Calculations with PBEsol in GPAW 26.7.0 gave the density of states near the Fermi level, surface energy and work function for 14 films that contain copper, which are tabulated below.

| crystal | crystal structure | film | DOS within 0.2 eV of the Fermi level (states/eV per atom) | surface energy (J/m²) | work function (eV) |
|---|---|---|---|---|---|
| CuO(101) | P4_2/mmc | 5.0 Å | 0.664 | 0.647 | 5.7 |
| CuPt(10-10) | R-3m | 3.9 Å | 0.851 | 2.074 | 5.4 |
| ZnCuO2(110) | Pmma | 3.9 Å | 1.169 | 0.424 | 5.2 |
| TlCu2Te2(100) | I4/mmm | 3.9 Å | 0.471 | 0.324 | 5.0 |
| Al2CuRu(110) | Cmme | 8.6 Å | 0.510 | 1.850 | 4.7 |
| Zn2Cu5(001) | C2/m | 11.6 Å | 0.336 | 1.769 | 4.6 |
| CoCuSn(11-20) | P6_3/mmc | 8.5 Å | 1.052 | 1.089 | 4.6 |
| Ga2Cu(110) | antifluorite | 10.2 Å | 0.329 | 1.073 | 4.5 |
| Cu2Ag(11-20) | P-3m1 | 4.0 Å | 0.394 | 1.461 | 4.5 |
| Cu3AuSn4(10-10) | P-3m1 | 3.6 Å | 0.440 | 0.746 | 4.4 |
| Al3Cu2(0001) | P-3m1 | 15.0 Å | 0.308 | 1.337 | 4.3 |
| Cu5W(10-10) | P6_322 | 3.9 Å | 0.537 | 2.074 | 4.2 |
| AlCu(100) | C2/m | 15.7 Å | 0.241 | 1.744 | 4.0 |
| MgCuBi(110) | half-Heusler | 9.0 Å | 0.196 | 0.714 | 3.9 |

Crystals with a higher density of states near the Fermi level mostly showed a larger work function as well. Against this tendency, the density of states near the Fermi level of Cu5W(10-10) (0.537 states/eV per atom) exceeded that of Zn2Cu5(001) (0.336 states/eV per atom), while the work function of Cu5W(10-10), at 4.2 eV, was smaller than that of Zn2Cu5(001), at 4.6 eV. The trend was likewise not followed by CoCuSn(11-20) relative to TlCu2Te2(100). The density of states near the Fermi level was 1.052 states/eV per atom for CoCuSn(11-20) and 0.471 states/eV per atom for TlCu2Te2(100), while the work function was 4.6 eV for CoCuSn(11-20) and 5.0 eV for TlCu2Te2(100), so a higher density of states near the Fermi level was paired with a work function that was smaller.